# Gap between filled and empty levels, maximum shift of a host atom and outward shift of the neighbours for point defects in crystals that contain silicon

I calculated the gap between filled and empty levels, maximum shift of a host atom and outward shift of the neighbours for 10 point defects in crystals that contain silicon with PBE, using Quantum ESPRESSO, and list the results below.

```
crystal    crystal structure                                             defect  gap between filled and empty levels (eV)  max. shift of a host atom (Å)  mean outward shift of neighbours (Å)
W2MoSi6                 C222                       Mo vacancy, cell of 35 atoms                                      0.00                           0.12                                 -0.08
ZrSi5N8                  I-4  Zr-on-Si antisite (site 2 of 2), cell of 28 atoms                                      2.64                           0.29                                  0.28
Si3GeO8                   C2  Ge-on-Si antisite (site 1 of 2), cell of 24 atoms                                      4.30                           0.18                                  0.12
SiC                   P6_3mc   C-on-Si antisite (site 1 of 2), cell of 32 atoms                                      2.02                           0.21                                 -0.18
Si3Ge3N8                  R3                       Ge vacancy, cell of 27 atoms                                      0.00                           0.12                                  0.01
HfTiSi2O8              I-4m2  Hf-on-Si antisite (site 2 of 2), cell of 36 atoms                                      2.40                           0.49                                  0.21
Mg4SiGeO8               P3m1  Si-on-Mg antisite (site 1 of 2), cell of 28 atoms                                      1.11                           0.31                                  0.12
Al2SiO5                 Pnma         Al vacancy (4-fold site), cell of 31 atoms                                      0.30                           0.27                                  0.11
NiRuSi2               Pmn2_1                Ru-on-Ni antisite, cell of 32 atoms                                      0.00                           0.12                                  0.02
In2Si2O7                C2/m                Si-on-In antisite, cell of 33 atoms                                      0.00                           0.72                                 -0.37
```

As a rule, a larger gap between filled and empty levels goes with a larger outward shift of the neighbours in this table, with some exceptions. The C-on-Si antisite in SiC goes against this. Its gap between filled and empty levels is larger than that of the Ru-on-Ni antisite in NiRuSi2 (2.02 eV against 0.00 eV), yet its outward shift of the neighbours is smaller (-0.18 Å against 0.02 Å).